**Table of defect formation energy and maximum gap near the Fermi level for sodium interstitials**

This table collects the defect formation energy and maximum gap near the Fermi level of 7 sodium interstitials. The values come from PBEsol calculations carried out in VASP.

```
crystal,crystal structure,defect,defect formation energy (eV),max. gap near the Fermi level (eV)
Na6S2ClO8F,Fm-3m,"Na interstitial, cell of 37 atoms",2.47,4.523
BaNaZrNbO6,F-43m,"Na interstitial, cell of 31 atoms",1.04,2.368
NaYS2,R-3m,"Na interstitial, cell of 29 atoms",1.37,2.195
Na2S,Pnma,"Na interstitial, cell of 25 atoms",3.60,2.075
NaH2N,Fddd,"Na interstitial, cell of 33 atoms",0.78,1.616
Na3Ag2Cl5,Immm,"Na interstitial, cell of 31 atoms",-0.22,1.495
Na2Cd3S4,P-43m,"Na interstitial, cell of 37 atoms",-0.28,1.312
```

The Na interstitial in Na6S2ClO8F shows the largest maximum gap near the Fermi level of the set, 4.523 eV, and the Na interstitial in Na2Cd3S4 the smallest, 1.312 eV. Crystals with a higher defect formation energy tend to have a larger maximum gap near the Fermi level as well. The trend does not hold for the Na interstitial in Na2S against the Na interstitial in BaNaZrNbO6. Although the Na interstitial in Na2S has a higher defect formation energy, 3.60 eV compared with 1.04 eV, its maximum gap near the Fermi level of 2.075 eV is smaller than the 2.368 eV of the Na interstitial in BaNaZrNbO6.